## Calculated formation energy, mean nearest-neighbour distance and minimum optical phonon frequency of crystals that contain indium

The table lists the formation energy, mean nearest-neighbour distance and minimum optical phonon frequency of 12 crystals that contain indium, calculated with SevenNet-l3i5 in SevenNet.

```
crystal             formation energy (eV/atom)  mean nearest-neighbour distance (Å)  min. optical phonon at Γ (cm⁻¹)
In2AuSb3 (P-3m1)                        −0.047                                2.930                             21.1
InCoAu2Sb (P3m1)                         0.176                                2.730                             31.3
AlGa2In2Sb5 (Imm2)                      −0.134                                2.727                             34.0
InAuAs2 (P4/mmm)                         0.232                                2.667                            −81.7
AlInS3 (R32)                            −0.752                                2.477                             74.2
Al2GaInP4 (R3m)                         −0.468                                2.398                             55.5
In2PN (R3m)                              0.063                                2.290                             63.3
CsZr2InO6 (P4/mmm)                      −2.270                                2.250                           −184.0
Sr3NbInO7 (I4mm)                        −2.531                                2.154                           −142.3
CsTi2InO6 (P4/mmm)                      −2.163                                2.109                           −223.0
LuAlIn2O6 (R3)                          −2.396                                2.021                            127.4
In2SiGeO7 (Cm)                          −1.936                                1.774                             96.2
```

The highest formation energy in the table belongs to InAuAs2, at 0.232 eV/atom, and the lowest formation energy to Sr3NbInO7, at −2.531 eV/atom. Crystals with a larger mean nearest-neighbour distance tend to have a higher formation energy as well.

A departure from this pattern appears for In2AuSb3 and InAuAs2. The mean nearest-neighbour distance is larger for In2AuSb3 (2.930 Å) than for InAuAs2 (2.667 Å), yet the formation energy is lower for In2AuSb3 (−0.047 eV/atom) than for InAuAs2 (0.232 eV/atom). Another counterexample is Sr3NbInO7. Although its mean nearest-neighbour distance (2.154 Å) is larger than that of In2SiGeO7 (1.774 Å), its formation energy (−2.531 eV/atom) is lower than that of In2SiGeO7 (−1.936 eV/atom). The mean formation energy is −2.259 eV/atom among the 5 crystals that contain oxygen and −0.133 eV/atom among the others. In the table, imaginary phonon frequencies are listed as negative values. Their presence means that the structure is unstable in the given arrangement.